For 8 crystals of space group R-3m, the formation energies were calculated in SevenNet 0.13.0 at the SevenNet-0 level and are listed below. Unlike the other columns, the mean atomic mass is taken from the formula rather than calculated.

| crystal | mean atomic mass (u) | formation energy (eV/atom) |
|---|---|---|
| CsMgCl3 | 53 | -2.03 |
| CuPF4 | 28 | -1.32 |
| LaCuTe2 | 114 | -0.85 |
| Ti8C5 | 34 | -0.83 |
| Sn5Se3S2 | 89 | -0.43 |
| HgSbS2 | 97 | -0.05 |
| IrRu3 | 124 | 0.05 |
| CuW | 124 | 0.28 |

- By and large, mean atomic mass increases along with formation energy across these crystals.
- Compare Sn5Se3S2 with LaCuTe2. The formation energy of Sn5Se3S2 is higher (-0.43 eV/atom against -0.85 eV/atom), yet its mean atomic mass (89 u) is lower than that of LaCuTe2 (114 u).
- At the top of the formation energy range sits CuW with 0.28 eV/atom. At the bottom is CsMgCl3 with -2.03 eV/atom.